**Data brief: density of states near the Fermi level and lattice parameter a of crystals with the Heusler structure that contain palladium**

Below are density of states near the Fermi level and lattice parameter a of 18 crystals with the Heusler structure that contain palladium. None of the values is measured. They were computed in VASP with PBEsol. The mean atomic mass is not a calculated result. It follows from the formula.

| crystal | DOS within 0.2 eV of the Fermi level (states/eV per atom) | mean atomic mass (u) | a (Å) |
|---|---|---|---|
| TiZnPd2 | 0.8 | 81.52 | 6.14 |
| TiPd2Sn | 0.6 | 94.85 | 6.38 |
| ScInPd2 | 0.5 | 93.15 | 6.49 |
| TiAlPd2 | 0.9 | 71.92 | 6.18 |
| AuPd2Bi | 0.4 | 154.70 | 6.57 |
| TiAgPd2 | 1.0 | 92.14 | 6.25 |
| FePd2Rh | 1.4 | 92.90 | 6.06 |
| AgPd2Bi | 0.4 | 132.42 | 6.56 |
| AlCuPd2 | 0.4 | 75.84 | 5.99 |
| MnInPd2 | 0.5 | 95.65 | 6.31 |
| MnCuPd2 | 0.3 | 82.83 | 6.02 |
| TiZn2Pd | 0.5 | 71.26 | 6.09 |
| MnPd2Ge | 0.5 | 85.10 | 6.12 |
| Hf2ZnPd | 1.2 | 132.19 | 6.55 |
| LuPd2Sb | 0.3 | 127.39 | 6.65 |
| YInPd2 | 0.5 | 104.14 | 6.69 |
| FePd2Pt | 0.8 | 115.94 | 6.12 |
| ZrAlPd2 | 0.7 | 82.76 | 6.39 |

The largest lattice parameter a belongs to YInPd2, at 6.69 Å. The smallest belongs to AlCuPd2, at 5.99 Å. The trend is positive. A higher mean atomic mass usually comes with a larger lattice parameter a. FePd2Pt and ZrAlPd2 form an exception. FePd2Pt has a higher mean atomic mass (115.94 u against 82.76 u). Its lattice parameter a is smaller all the same (6.12 Å against 6.39 Å). Of the crystals listed, 3 contain indium. On average, their lattice parameter a is 6.50 Å. For the others it is 6.27 Å.